Listed here are 9 crystals of the WC type with their volume per atom and density. The values were calculated with PBE, using VASP 6.6.1. Unlike the other columns, the mean atomic mass comes from the formula rather than from the calculations.

| crystal | volume per atom (Å³) | mean atomic mass (u) | density (g/cm³) |
|---|---|---|---|
| WGe | 16.1 | 128.24 | 13.2 |
| TaAs | 17.7 | 127.94 | 12.0 |
| PbO | 18.2 | 111.60 | 10.2 |
| GeBr | 24.3 | 76.27 | 5.2 |
| CaBr | 29.3 | 59.99 | 3.4 |
| SrO | 17.4 | 51.81 | 4.9 |
| AlCo | 12.3 | 42.96 | 5.8 |
| CaO | 14.2 | 28.04 | 3.3 |
| MgO | 9.9 | 20.15 | 3.4 |

Of the crystals listed, WGe has the highest density, at 13.2 g/cm³, and CaO the lowest, at 3.3 g/cm³. A higher mean atomic mass generally goes with a higher density in this table, with some exceptions. Compared with AlCo, CaBr has the higher mean atomic mass (59.99 u against 42.96 u) and yet the lower density (3.4 g/cm³ against 5.8 g/cm³). Although the atoms of CaBr are heavier, it is the less dense of the two because they take up more room, with a volume per atom of 29.3 Å³ against 12.3 Å³ for AlCo. Density is mean atomic mass divided by volume per atom, so this accounts for the difference. For MgO 3.4 g/cm³, CaO 3.3 g/cm³, SrO 4.9 g/cm³, where one element moves down its group, the density shows no consistent trend.

With PBE, volumes tend to come out slightly large and densities correspondingly slightly low.